Using rev-vdW-DF2 in VASP 6.6.1, we calculated the density and volume per atom of 13 crystals that contain sulfur, and the results are listed below. Unlike the other columns, the mean atomic mass comes straight from the formula rather than from the calculations.

```
crystal,structure,density (g/cm³),mean atomic mass (u),volume per atom (Å³)
W4Te3Se4S,Pm,9.14,122.18,22.2
Bi2TeS2,R-3m,7.01,121.94,28.9
WMo3Te7S,Pm,7.81,116.41,24.7
WTeS,P-6m2,8.89,114.50,21.4
W4Te3Se2S3,Pm,8.32,114.36,22.8
Ge2Pb2Se7S,Cm,6.40,95.38,24.8
WSn4Se8S2,P3m1,6.12,90.30,24.5
ZrHfSe3S,C2/m,6.13,89.78,24.3
MgPbSeS,Amm2,5.72,85.63,24.8
SnSeS,Pm,5.12,76.58,24.9
Ti4Te4SeS3,P3m1,5.12,73.08,23.7
Mo3Se2S4,P3m1,5.72,63.78,18.5
Nb2WS6,P-6m2,5.41,62.45,19.2
```

There is a general tendency for the mean atomic mass to be higher in crystals whose density is higher. Counterexample: WTeS, density 8.89 g/cm³, mean atomic mass 114.50 u, against Bi2TeS2, density 7.01 g/cm³, mean atomic mass 121.94 u. The density is higher for WTeS, the mean atomic mass lower. The lower density of Bi2TeS2 compared with WTeS is explained by volume per atom. Its atoms occupy 28.9 Å³ each, against 21.4 Å³ in WTeS, which more than offsets their higher mass. Density is simply mean atomic mass over volume per atom.